**Minimum direct gap, electronic permittivity and density in a set of crystals that contain selenium**

The table below lists the minimum direct gap, electronic permittivity and density of 17 crystals that contain selenium, as calculated with r2SCAN+D3(BJ)-ATM in the unnamed plane-wave code.

\begin{tabular}{lrrr}
\hline
crystal & minimum direct gap (eV) & electronic relative permittivity & density (g/cm³) \\
\hline
MgSe (rock salt) & 3.55 & 5.8 & 4.3 \\
WTeSe (P6\_3mc) & 1.39 & 13.2 & 9.3 \\
Rb2Se (antifluorite) & 2.57 & 3.1 & 3.3 \\
LaLuSe3 (Pnma) & 2.19 & 7.3 & 6.7 \\
SiSeS (P3m1) & 1.80 & 7.2 & 3.8 \\
Al4Se3S (P3m1) & 2.77 & 5.7 & 3.2 \\
WMoSe4 (P-6m2) & 1.35 & 12.2 & 7.9 \\
MoTeSe (R3m) & 1.37 & 14.5 & 7.3 \\
GaSe (P6\_3mc) & 1.49 & 6.7 & 5.0 \\
ZnSe (P4\_2/mnm) & 2.06 & 6.0 & 5.1 \\
Cs2SeBr6 (Fm-3m) & 2.33 & 4.1 & 4.4 \\
TeSeO6 (R-3) & 1.69 & 5.3 & 6.1 \\
AlCuSe2 (P6\_3/mmc) & 1.53 & 6.9 & 4.8 \\
NaLuSeS (I4\_1md) & 2.27 & 5.6 & 5.8 \\
WMoSeS3 (P3m1) & 1.65 & 11.4 & 6.7 \\
AlGaSe5 (I-4) & 2.09 & 9.0 & 4.8 \\
MgZn3Se4 (P3m1) & 2.11 & 5.8 & 4.8 \\
\hline
\end{tabular}

The electronic permittivity is highest for MoTeSe, at 14.5, and lowest for Rb2Se, at 3.1. In general, a larger minimum direct gap goes together with a lower electronic permittivity. Not every pair follows this pattern. For LaLuSe3 the minimum direct gap is 2.19 eV and for TeSeO6 it is 1.69 eV, so LaLuSe3 has the larger minimum direct gap, yet the electronic permittivity of LaLuSe3, 7.3, is higher than the 5.3 of TeSeO6. For the 3 crystals that contain molybdenum, the electronic permittivity averages 12.7, against 6.5 for the other crystals.